## Computed density and formation energy of crystals that contain aluminium

Each row is one of 14 crystals that contain aluminium. The columns hold density and formation energy. The values come from SevenNet-l3i5 calculations run in SevenNet.

| crystal | density (g/cm³) | formation energy (eV/atom) |
|---|---|---|
| ZnAlRe2 (P4/mmm) | 13.15 | 0.13 |
| TaAl2Ni (I4/mmm) | 8.07 | -0.20 |
| TaAl10W (P312) | 5.59 | -0.19 |
| MnAl2Ni (P4/mmm) | 5.53 | -0.50 |
| AlInCu2Se4 (I-4) | 5.11 | -0.54 |
| AlGa2InSb4 (Cm) | 5.08 | -0.14 |
| Y2AlN3 (R3) | 4.43 | -1.37 |
| ScAlSe3 (P6_3/mmc) | 4.22 | -1.11 |
| Ti4Al2CN (P-3m1) | 4.13 | -0.99 |
| AlGaIn3P5 (Cm) | 4.11 | -0.34 |
| Al3Ga2In2P7 (I-4m2) | 3.54 | -0.46 |
| Mg2ZnAl2Si3N8 (Pm) | 3.50 | -1.03 |
| AlN (zinc blende) | 3.19 | -1.44 |
| BaAl2Si2O8 (P-3) | 3.17 | -3.03 |

The density ranges from 3.17 g/cm³ for BaAl2Si2O8 to 13.15 g/cm³ for ZnAlRe2. Where the density is higher, the formation energy is usually higher too. Compare Y2AlN3 with Al3Ga2In2P7. The density of Y2AlN3, 4.43 g/cm³, is higher than the 3.54 g/cm³ of Al3Ga2In2P7. The formation energy of Y2AlN3, -1.37 eV/atom, is lower than the -0.46 eV/atom of Al3Ga2In2P7. This goes against the tendency. AlN and BaAl2Si2O8 share almost the same density: 3.19 g/cm³ against 3.17 g/cm³. Their formation energy differs clearly: -1.44 eV/atom against -3.03 eV/atom.